For 6 films that contain scandium, the density of states near the Fermi level and work function were computed at the r2SCAN level with VASP 6.6.1. The values are given in the table. Structural relaxation had been performed beforehand with PBE.

```
crystal	crystal structure	film	DOS within 0.2 eV of the Fermi level (states/eV per atom)	work function (eV)
Sc2Co(101)	I4/mcm	6.3 Å	1.09	3.47
ScAlRu2(110)	–	9 Å, Al at the surface	0.93	4.61
ScGaAu(11-20)	P6_3mc	4.4 Å	0.83	4.24
ScGa(110)	CsCl type	9.5 Å	0.72	3.79
ScAu2(001)	–	13 Å, Au at the surface	0.62	4.77
Mg2ScAu(0001)	–	8 Å, Sc at the surface	0.56	2.37
```

Of the crystals listed, ScAu2(001) had the largest work function (4.77 eV) and Mg2ScAu(0001) the smallest (2.37 eV). Within this set of crystals, the work function showed no clear dependence on the density of states near the Fermi level.